This table collects calculated mean nearest-neighbour distance and formation energy for 18 crystals that contain nitrogen, obtained with PBE in VASP.

```
crystal              mean nearest-neighbour distance (Å)  formation energy (eV/atom)
Al5GaN6 (P3m1)                                    1.9108                      −1.251
Zr5HfN4 (Pm)                                      2.2801                      −1.451
SrFeNO2 (P4/mmm)                                  2.0552                      −1.195
W2MoN3 (P3m1)                                     1.9966                      −0.113
AlGa2InAs2N2 (P3m1)                               2.1752                      −0.004
KH2N (P2_1/m)                                     1.4727                      −0.354
Y2Al5BN8 (P3m1)                                   1.8820                      −1.066
Ca6SbAsN2 (Fm-3m)                                 2.6117                      −1.091
Zr2Ti3N5 (C2/m)                                   2.1317                      −1.700
In4SbP2N (P-4m2)                                  2.5019                       0.027
Al2Ga3BN6 (P3m1)                                  1.8384                      −0.703
YScN2 (C2)                                        2.2981                      −1.768
GaInBN3 (Cm)                                      1.7781                      −0.103
Al7InN8 (Cmmm)                                    2.0077                      −0.948
Ta2Mo2CN3 (P3m1)                                  2.2015                      −0.628
Ba6Bi2PN (P-6m2)                                  3.0548                      −0.803
Hf2Nb3C2N3 (Imm2)                                 2.2290                      −1.100
Sc4GaN5 (I4/mmm)                                  2.2009                      −1.499
```

No clear trend links the mean nearest-neighbour distance to the formation energy here.